### Crystals of space group Im-3m that contain tungsten: density, formation energy and lattice parameter a

Listed here are 9 crystals of space group Im-3m that contain tungsten together with their density, formation energy and lattice parameter a. The values come from r2SCAN calculations run in the unnamed code. Unlike the other columns, the mean atomic mass is taken from the formula, not calculated.

| crystal | mean atomic mass (u) | density (g/cm³) | formation energy (eV/atom) | a (Å) |
|---|---|---|---|---|
| W3MoO12 | 52.47 | 6.38 | -2.19 | 7.590 |
| Na3W4O12 | 52.44 | 7.22 | -2.32 | 7.709 |
| W3Mo5 | 128.91 | 13.60 | 0.00 | 6.315 |
| Au3W5 | 188.76 | 19.17 | 0.71 | 6.396 |
| TiW7 | 166.84 | 17.49 | -0.06 | 6.328 |
| K3W4O12 | 54.98 | 7.36 | -2.34 | 7.783 |
| Li3W4O12 | 49.90 | 6.94 | -2.25 | 7.685 |
| TaW7 | 183.48 | 18.91 | -0.05 | 6.364 |
| Au5W3 | 192.05 | 18.96 | 0.80 | 6.457 |

Crystals with a higher formation energy tend to have a higher mean atomic mass as well. Compare Li3W4O12 with K3W4O12: the formation energy is -2.25 eV/atom for Li3W4O12 and -2.34 eV/atom for K3W4O12, so Li3W4O12 has the higher formation energy. Its mean atomic mass, however, is lower, 49.90 u against 54.98 u. Of all entries, K3W4O12 shows the lowest formation energy, -2.34 eV/atom, while Au5W3 shows the highest, 0.80 eV/atom. On average, the formation energy is -2.27 eV/atom for the 4 crystals that contain oxygen, and 0.28 eV/atom for the rest. Consider Li3W4O12 -2.25 eV/atom, Na3W4O12 -2.32 eV/atom, K3W4O12 -2.34 eV/atom. Here a single element moves down its group, and each step gives a lower value of the formation energy.